## Transverse speed of sound and minimum optical phonon frequency across crystals of space group P2/m

The table covers 14 crystals of space group P2/m. Each row gives the transverse speed of sound and minimum optical phonon frequency as calculated with EAM in LAMMPS.

```
crystal	transverse speed of sound (km/s)	min. optical phonon at Γ (cm⁻¹)
Fe4Ni5Pt	2.322	62.66
CoNi2Pt	2.221	98.44
Fe2CoPd	2.241	76.60
TaW6Mo	2.799	78.25
Ta7W	2.106	58.95
AgMo3	2.974	88.99
Co2AgPd	2.383	76.65
ReW3	3.194	117.23
Co3Ni4Ag	2.445	97.32
Co3Ni4Pt	2.489	104.25
TaW2Mo	2.733	106.27
FeCoPd2	2.377	83.50
AgAu2Pt	1.363	31.85
FeNiPt2	1.821	64.77
```

There is a tendency for the minimum optical phonon frequency to be higher where the transverse speed of sound is higher. TaW6Mo and CoNi2Pt go against this: the transverse speed of sound of TaW6Mo is higher (2.799 km/s against 2.221 km/s), yet its minimum optical phonon frequency is lower (78.25 cm⁻¹ against 98.44 cm⁻¹). The minimum optical phonon frequency ranges from 31.85 cm⁻¹ for AgAu2Pt up to 117.23 cm⁻¹ for ReW3.